Below are 16 films that contain iron. For each, the table gives net spin moment per atom and density of states near the Fermi level, calculated with PBEsol in FLEUR.

```
crystal,crystal structure,film,net moment per atom (μB),DOS within 0.2 eV of the Fermi level (states/eV per atom)
Mn2FeNi(110),P4mm,3.5 Å,2.7,0.940
Fe3Co(110),P4/mmm,5.9 Å,2.4,0.865
Fe2Co(010),–,"8 Å, Fe at the surface",2.3,0.926
FeCo(010),Cmmm,4.0 Å,2.3,0.866
Fe3Ge(111),Cu3Au type,4.1 Å,1.7,1.092
FePt(101),P4/mmm,8.7 Å,1.7,0.915
FeCo2Ni2(100),–,"11 Å, Co at the surface",1.5,1.164
FeCoPt2(110),–,"8 Å, Co at the surface",1.4,1.097
FeCoRu(010),–,"8 Å, Ru at the surface",1.4,1.296
FeRu(0001),–,"8 Å, Fe at the surface",1.2,1.353
Fe3Ni5Ru2(101),–,"10 Å, Ru at the surface",1.2,1.217
TiFeRh2(110),–,"8 Å, Ti at the surface",0.9,1.015
Fe5Ge3Pb2(10-10),–,"7 Å, Pb at the surface",0.9,0.891
Fe5Ge3Sn2(10-10),–,"7 Å, Sn at the surface",0.9,0.920
FeB(001),Pnma,7.9 Å,0.8,0.662
Nb5Mn3Fe2(010),–,"11 Å, Fe at the surface",0.4,1.022
```

The highest density of states near the Fermi level belongs to FeRu(0001) (1.353 states/eV per atom). The lowest density of states near the Fermi level belongs to FeB(001) (0.662 states/eV per atom). Compare density of states near the Fermi level with net spin moment per atom. No clear pattern emerges in this table. Split the table in two. The 3 crystals that contain ruthenium average 1.289 states/eV per atom in density of states near the Fermi level, the others 0.952 states/eV per atom.